### Calculated values of substitution energy and maximum gap near the Fermi level for cadmium-doped crystals

For 15 cadmium-doped crystals, the table gives the substitution energy and maximum gap near the Fermi level as we calculate them with PBEsol, using VASP.

\begin{tabular}{lrrrr}
\hline
crystal & crystal structure & defect & substitution energy (eV) & max. gap near the Fermi level (eV) \\
\hline
ZnGeO3 & R-3 & Cd-doped, cell of 40 atoms & 0.99 & 2.206 \\
K2SnAs2S6 & P-3 & Cd-doped, cell of 33 atoms & 0.97 & 1.369 \\
ZnCu2SiS4 & Pmn2\_1 & Cd-doped, cell of 32 atoms & 0.42 & 1.307 \\
AgHF2 & R-3m & Cd-doped, cell of 32 atoms & -0.97 & 1.256 \\
Al3InAs3P & Cm & Cd-doped, cell of 32 atoms & 1.00 & 1.242 \\
AlInCu2O4 & R-3m & Cd-doped, cell of 32 atoms & 1.91 & 1.040 \\
Al4Ga4As5P3 & Pm & Cd-doped, cell of 32 atoms & 1.25 & 0.969 \\
InAlN2 & P3m1 & Cd-doped, cell of 36 atoms & 4.55 & 0.960 \\
InGaZnO4 & R3m & Cd-doped, cell of 28 atoms & 3.94 & 0.923 \\
Pt2Bi2O7 & Fd-3m & Cd-doped, cell of 44 atoms & -0.05 & 0.661 \\
GaInP2 & R3m & Cd-doped, cell of 32 atoms & 0.83 & 0.611 \\
Ga2InN3 & Cm & Cd-doped, cell of 24 atoms & 2.10 & 0.560 \\
GaIn3P4 & Amm2 & Cd-doped, cell of 32 atoms & 0.99 & 0.457 \\
Ga3AlAs4 & Cm & Cd-doped, cell of 32 atoms & 1.32 & 0.386 \\
InCuO2 & C2/m & Cd-doped, +0.75\% biaxial strain in the (11-20) plane, cell of 36 atoms & 0.02 & 0.240 \\
\hline
\end{tabular}

Cd-doped AgHF2 gives the lowest substitution energy we find in this table, -0.97 eV, while Cd-doped InAlN2 gives the highest substitution energy, 4.55 eV. Sorting by maximum gap near the Fermi level leaves the substitution energy without a clear pattern.

For the remaining crystals the mean substitution energy is 0.56 eV, while for the 8 that contain indium it is 1.92 eV. We find nearly the same maximum gap near the Fermi level for Cd-doped Al4Ga4As5P3 and Cd-doped InAlN2, 0.969 eV and 0.960 eV, while their values of substitution energy, 1.25 eV and 4.55 eV, differ clearly.

All defects here are neutral. Their energies assume that atoms are exchanged with the pure elements.